Below are 7 crystals that contain boron with their elastic constant C11, shear modulus, elastic constant C12 and band gap. The values come from r2SCAN+D3(BJ) calculations in GPAW 26.7.0.

```
crystal,structure,C11 (GPa),shear modulus (GPa),C12 (GPa),band gap (eV)
Al3BAs2P2,P3m1,164.44,53.31,56.22,0.98
AlBAs2,R3m,175.31,65.73,41.74,0.79
AlBP2,R3m,207.57,78.52,47.45,0.82
GaBP2,P-4m2,245.70,89.00,35.12,0.62
BP,wurtzite,435.28,176.91,59.16,1.15
SrB6,Pm-3m,442.08,122.24,12.86,0.00
CaB6,Pm-3m,459.91,93.58,6.29,0.00
```

The 4 crystals that contain phosphorus have a mean band gap of 0.89 eV. The others average 0.26 eV. Crystals with a higher elastic constant C12 mostly have a larger band gap as well.